For 12 crystals of space group P-3m1 that contain fluorine, the table gives the band gap and volume per atom as calculated with PBEsol in the unnamed code.

```
crystal     band gap (eV)  volume per atom (Å³)
SrCa2F6              7.00                  14.2
Cs2LiGaF6            6.42                  16.9
SrMg2F6              5.95                  12.0
Cs5RbF6              5.41                  25.6
K2TiF6               5.01                  14.6
Ca2PbF6              4.67                  14.6
Ca2SF2               3.59                  16.9
Rb4NbGaF12           3.41                  17.6
Rb4VGaF12            1.24                  17.1
K2RhF6               0.00                  14.6
Li2AgHF2             0.00                  10.0
K2IrF6               0.00                  14.8
```

No crystal here exceeds Cs5RbF6 in volume per atom, and none falls below Li2AgHF2. No tendency connects the band gap with the volume per atom among these crystals. Among the crystals, 3 contain rubidium. Their volumes per atom average 20.1 Å³, those of the others 14.3 Å³.